**Crystals that contain selenium and their densities of states near the Fermi level**

The table holds 10 crystals that contain selenium. It lists their densities of states near the Fermi level. PySCF was used to compute these with PBE. A separate relaxation with rev-vdW-DF2 gave the crystal structures. The mean atomic mass does not come from the calculations. The formula fixes it.

```
crystal,mean atomic mass (u),DOS within 0.2 eV of the Fermi level (states/eV per atom)
ReSnSe4 (P2/m),103.47,0.57
ReMoSe4 (P-6m2),99.67,0.55
MoSnSe4 (P2/m),88.42,0.54
ReWSe4 (P-6m2),114.32,0.53
CrSe2 (CdI2 type),69.98,0.53
TaWTe2Se2 (P-6m2),129.66,0.52
TiMoSe4 (P-3m1),76.62,0.37
WSnSe4 (P2/m),103.07,0.37
TiPtSe4 (P-3m1),93.14,0.28
Cd4TeSeS2 (Pmm2),90.04,0.14
```

There is no clear trend of the mean atomic mass with the density of states near the Fermi level in this table. Compare MoSnSe4 with ReWSe4. Their densities of states near the Fermi level are close, 0.54 states/eV per atom and 0.53 states/eV per atom. Their mean atomic masses are not, 88.42 u and 114.32 u.